We calculated band gaps for 8 crystals of space group I4_1/a that contain oxygen. The method was HSE06. The program was the unnamed code. The results are listed below. Before these calculations, all structures had been relaxed with r2SCAN. The mean atomic mass is not a result of the calculations. It follows from the formula.

| crystal | mean atomic mass (u) | band gap (eV) |
|---|---|---|
| MoPbO4 | 61.2 | 3.74 |
| HfGeO4 | 52.5 | 6.21 |
| AgTcO4 | 44.8 | 2.75 |
| SrMoO4 | 41.3 | 5.25 |
| ZrGeO4 | 38.0 | 5.78 |
| CaMoO4 | 33.3 | 4.88 |
| TiGeO4 | 30.7 | 4.31 |
| ScVO4 | 26.6 | 3.98 |

The band gap ranges from 2.75 eV for AgTcO4 to 6.21 eV for HfGeO4. No clear trend links mean atomic mass and band gap in these data.

The series TiGeO4 4.31 eV, ZrGeO4 5.78 eV, HfGeO4 6.21 eV replaces one element by the next one down its group. Each step raises the band gap. The 3 crystals that contain germanium have a mean band gap of 5.43 eV. The others have a mean of 4.12 eV.